Results for films with (110) faces: work function and density of states near the Fermi level

For 8 films with (110) faces, the work function and density of states near the Fermi level were calculated with LDA, using VASP. The results are collected in the following table. The crystal structures had been relaxed beforehand with r2SCAN.

| crystal | crystal structure | film | work function (eV) | DOS within 0.2 eV of the Fermi level (states/eV per atom) |
|---|---|---|---|---|
| TaAlCo2(110) | Heusler | 8.3 Å | 4.9 | 0.922 |
| TiSi(110) | Pnma | 9.5 Å | 4.3 | 0.610 |
| TaNb2CN2(110) | I4mm | 6.6 Å | 3.7 | 0.522 |
| Ag4TeSe5(110) | I4/m | 18.5 Å | 5.2 | 0.489 |
| ThSi2(110) | I4_1/amd | 7.2 Å | 4.0 | 0.534 |
| La2BiTe(110) | I4_1/amd | 9.2 Å | 3.4 | 0.658 |
| Li2GaAu(110) | F-43m | 8.7 Å | 4.1 | 0.292 |
| LiMgPdSn(110) | F-43m | 6.8 Å | 4.1 | 0.407 |

Across these crystals, the work function did not follow the density of states near the Fermi level in any recognisable way.